For 13 copper vacancies we calculated the maximum shift of a host atom and outward shift of the neighbours with SevenNet-l3i5, using SevenNet 0.13.0. The results are collected in the table below.

| crystal | crystal structure | defect | max. shift of a host atom (Å) | mean outward shift of neighbours (Å) |
|---|---|---|---|---|
| Cu | fcc | Cu vacancy, cell of 26 atoms | 0.023 | −0.023 |
| CuSnF6 | P-1 | Cu vacancy, cell of 31 atoms | 0.246 | 0.130 |
| Ti2AlCu | Pmmm | Cu vacancy, cell of 31 atoms | 0.203 | −0.034 |
| CuAuSnBi | P3m1 | Cu vacancy, cell of 35 atoms | 0.182 | −0.057 |
| CuAu | WC type | Cu vacancy, cell of 35 atoms | 0.069 | 0.015 |
| Cu2O | Pn-3m | Cu vacancy, cell of 23 atoms | 0.278 | −0.278 |
| Ba2LuCu3O6 | P4/mmm | Cu vacancy (4-fold site), cell of 47 atoms | 0.098 | 0.084 |
| Ba2CuHgS4 | P4/mmm | Cu vacancy, cell of 31 atoms | 0.060 | 0.060 |
| ZnBe4Cu | F-43m | Cu vacancy, cell of 47 atoms | 0.092 | 0.008 |
| TaCu3Se4 | P-43m | Cu vacancy, cell of 31 atoms | 0.041 | 0.023 |
| Sr3Sc2Cu2S2O5 | I4/mmm | Cu vacancy, cell of 27 atoms | 0.358 | 0.049 |
| ThCu2H2 | P6/mmm | Cu vacancy, cell of 29 atoms | 0.066 | −0.066 |
| Mn2Cu2SbAs | P4mm | Cu vacancy, cell of 23 atoms | 0.340 | −0.068 |

The maximum shift of a host atom gives no useful indication of the outward shift of the neighbours for the crystals listed here. Averaged over the 3 crystals that contain oxygen, the maximum shift of a host atom is 0.245 Å. For the other crystals the mean is 0.132 Å. The Cu vacancy in Sr3Sc2Cu2S2O5 shows the largest maximum shift of a host atom (0.358 Å) and the Cu vacancy in Cu the smallest (0.023 Å).